# Substitution energy, maximum gap near the Fermi level and change in volume per atom for a set of antimony-doped crystals

Listed below are 13 antimony-doped crystals together with their substitution energy, maximum gap near the Fermi level and change in volume per atom, as calculated in the unnamed code at the PBE+D3(BJ) level.

| crystal | crystal structure | defect | substitution energy (eV) | max. gap near the Fermi level (eV) | change in volume (%) |
|---|---|---|---|---|---|
| MoTe4Br | P-1 | Sb-doped, cell of 24 atoms | 0.7 | 0.51 | -1.2 |
| GaInTeSe | R3m | Sb-doped, cell of 28 atoms | 1.0 | 0.24 | -0.8 |
| SnS2 | CdI2 type | Sb-doped, −1.6% biaxial strain in the (0001) plane, cell of 54 atoms | 1.1 | 0.91 | -0.1 |
| Ga2TeSe | P3m1 | Sb-doped, cell of 48 atoms | 1.4 | 0.20 | 0.1 |
| Mo2TeSe3 | P3m1 | Sb-doped, −1.5% biaxial strain in the (0001) plane, cell of 54 atoms | 1.8 | 0.46 | -0.3 |
| WSeS | P3m1 | Sb-doped, cell of 36 atoms | 2.2 | 0.36 | 0.7 |
| WMoSe3S | Cm | Sb-doped, cell of 24 atoms | 2.6 | 0.63 | 1.2 |
| TiSnSe2S2 | P3m1 | Sb-doped, cell of 24 atoms | 3.0 | 0.26 | 3.4 |
| MoSeS | P-6m2 | Sb-doped, cell of 24 atoms | 4.7 | 0.27 | 4.0 |
| WMoSe2S2 | P-6m2 | Sb-doped, cell of 24 atoms | 4.7 | 0.23 | 4.1 |
| W2Mo2SeS7 | Cm | Sb-doped, cell of 24 atoms | 5.3 | 0.36 | 4.2 |
| Zr2TiSnN4Cl4 | Fmm2 | Sb-doped, cell of 36 atoms | 5.7 | 0.89 | 0.6 |
| MgZnH4O4 | C2/m | Sb-doped, cell of 40 atoms | 6.9 | 1.80 | 7.4 |

The change in volume per atom and the substitution energy tend to rise together: a larger change in volume per atom mostly goes with a higher substitution energy. Compare Sb-doped TiSnSe2S2 with Sb-doped Zr2TiSnN4Cl4. The change in volume per atom is 3.4 % for Sb-doped TiSnSe2S2 and 0.6 % for Sb-doped Zr2TiSnN4Cl4, so Sb-doped TiSnSe2S2 has the larger change in volume per atom, but its substitution energy is lower: 3.0 eV against 5.7 eV. Of the crystals in the table, 4 contain tellurium. Their substitution energy averages 1.2 eV, against 4.0 eV for the others. The highest substitution energy in the table belongs to Sb-doped MgZnH4O4, at 6.9 eV, and the lowest to Sb-doped MoTe4Br, at 0.7 eV. Here the defects carry no charge, and the energies assume that atoms are exchanged with the pure elements.